### Calculated outward shift of the neighbours and maximum shift of a host atom for point defects in crystals that contain nitrogen

Each row is one of 11 point defects in crystals that contain nitrogen. The columns give the outward shift of the neighbours and maximum shift of a host atom. These are calculated values (SevenNet-0, SevenNet).

```
crystal    crystal structure                                                                                      defect  mean outward shift of neighbours (Å)  max. shift of a host atom (Å)
TiMoN                   P3m1                                                         Ti-on-Mo antisite, cell of 27 atoms                                 −0.02                          0.032
ZrHf2TiN4               P2/m                                                         Hf-on-Zr antisite, cell of 32 atoms                                 −0.03                          0.037
Ti2AlN              P6_3/mmc                                                                 N vacancy, cell of 31 atoms                                  0.04                          0.049
Hf4TiC2N3                R3m                                           Ti-on-Hf antisite (site 1 of 4), cell of 30 atoms                                 −0.03                          0.055
Si3Ge3N8                R-3m                                                         Si-on-Ge antisite, cell of 28 atoms                                 −0.07                          0.072
Al2InN3                   Cm                                                  In vacancy (site 1 of 2), cell of 35 atoms                                  0.04                          0.122
ZrSi4GeN8               C2/m                                                         Zr-on-Ge antisite, cell of 56 atoms                                  0.13                          0.142
NbMoN2                 P-6m2                                                                Mo vacancy, cell of 35 atoms                                  0.09                          0.165
BC2N                  P222_1  C vacancy (next to 2 C and 2 N), −0.8% biaxial strain in the (010) plane, cell of 63 atoms                                  0.17                          0.181
Ga3InN4                 P3m1                                                   N vacancy (site 3 of 4), cell of 31 atoms                                 −0.07                          0.212
In3P2N                  P3m1                       N vacancy, +0.8% biaxial strain in the (0001) plane, cell of 23 atoms                                 −0.05                          0.492
```

Of all crystals in the table, the N vacancy in In3P2N has the largest maximum shift of a host atom (0.492 Å). The Ti-on-Mo antisite in TiMoN has the smallest maximum shift of a host atom (0.032 Å). Outward shift of the neighbours and maximum shift of a host atom seem unrelated in this set of crystals. Neither follows the other in a clear way.